For 8 films that contain sodium, PBEsol calculations in GPAW 26.7.0 yield the minimum direct gap and surface energy shown in the table.

| crystal | crystal structure | film | minimum direct gap (eV) | surface energy (J/m²) |
|---|---|---|---|---|
| NaTlF2(11-20) | R-3m | 7.0 Å | 3.1 | 0.277 |
| NaSbTe2(11-20) | R-3m | 8.7 Å | 1.1 | 0.313 |
| NaAgH2F4(010) | C2/m | 5.3 Å | 2.9 | 0.216 |
| KNa2Cl3(010) | Immm | 11.8 Å | 5.0 | 0.122 |
| NaLaCd4P4(100) | P2/m | 14.0 Å | 0.9 | 0.544 |
| Na2S(001) | Pnma | 4.2 Å | 1.7 | 0.320 |
| NaSbTeSe(11-20) | R3m | 8.4 Å | 1.2 | 0.323 |
| K3Na2Cl5(010) | Immm | 9.1 Å | 5.0 | 0.122 |

Crystals with a higher surface energy mostly have a smaller minimum direct gap. The trend fails for NaTlF2(11-20) against NaAgH2F4(010): NaTlF2(11-20) leads in surface energy (0.277 J/m² against 0.216 J/m²), but its minimum direct gap is larger (3.1 eV against 2.9 eV).